This entry collects the density, formation energy and volume per atom of 8 crystals that contain lithium. All values come from MACE-MPA-0 calculations run in MACE.

| crystal | structure | density (g/cm³) | formation energy (eV/atom) | volume per atom (Å³) |
|---|---|---|---|---|
| Li8GeSnO8 | Amm2 | 3.266 | -2.04 | 10.59 |
| Li2GaInO4 | P-6m2 | 4.312 | -1.79 | 12.63 |
| LiNb2O5 | Pmmn | 4.393 | -2.56 | 12.89 |
| RbLiTa2O6 | Amm2 | 6.931 | -2.75 | 13.18 |
| LiTi2S4 | spinel | 2.872 | -1.37 | 19.07 |
| LiTaGaS4 | Imma | 4.622 | -0.91 | 19.80 |
| Li2Mg | cubic Laves | 1.063 | -0.01 | 19.88 |
| BaLiAs | P-6m2 | 4.393 | -0.95 | 27.62 |

As a rule, though with exceptions, a crystal whose volume per atom is larger also has a higher formation energy. Not every pair follows it, however. For RbLiTa2O6 the volume per atom is 13.18 Å³ and for Li8GeSnO8 it is 10.59 Å³, so RbLiTa2O6 has the larger volume per atom, but its formation energy of -2.75 eV/atom is lower than the -2.04 eV/atom found for Li8GeSnO8. At 27.62 Å³, the volume per atom of BaLiAs is the largest listed, whereas that of Li8GeSnO8, at 10.59 Å³, is the smallest. Averaged over the 4 crystals that contain oxygen, the volume per atom is 12.32 Å³, against 21.59 Å³ for the rest.